The table lists the Fermi velocity, basal-plane product of resistivity and mean free path and c-axis Drude plasma energy of 9 crystals of space group I4/mmm, calculated with PBEsol in VASP 6.6.1.

```
crystal	mean Fermi velocity (×10⁵ m/s)	basal-plane product of resistivity and mean free path (×10⁻¹⁶ Ω m²)	c-axis Drude plasma energy (eV)
AgW2	5.8	6.78	4.9
TiGe2	4.4	8.41	3.3
InCuAu2	13.2	8.44	9.2
Cu3Pd	7.8	9.12	7.4
NbPd3	4.6	11.54	3.7
Ni3Sn	4.0	12.51	6.3
HfAl3	6.4	14.90	4.6
MgPd3	2.8	15.10	3.5
LaGe2	6.2	18.49	5.5
```

In most cases the Fermi velocity is higher where the c-axis Drude plasma energy is higher. Compared with HfAl3, Ni3Sn has a higher c-axis Drude plasma energy (6.3 eV against 4.6 eV), while its Fermi velocity is lower (4.0 ×10⁵ m/s against 6.4 ×10⁵ m/s). The highest Fermi velocity is found for InCuAu2, the lowest Fermi velocity for MgPd3.